For 6 crystals of space group R32, degree of spin polarisation near the Fermi level and density were calculated with PBE, using VASP 6.6.1. The results are collected below. These results do not establish that all of the crystals can be synthesized, and some exist only as calculated structures.

```
crystal    degree of spin polarisation (%)  density (g/cm³)
LiCuPt2O6                             20.2             8.72
SrHfFe2O6                             67.1             7.09
ZrTi2PbO6                             69.9             6.71
CaHfFe2O6                             78.5             6.64
LaTiAl2O6                            100.0             5.35
LiVC2O6                              100.0             2.93
```

LiCuPt2O6 and LiVC2O6 mark the two ends of the range in density, with 8.72 g/cm³ and 2.93 g/cm³. For most crystals, the higher the degree of spin polarisation near the Fermi level, the lower the density.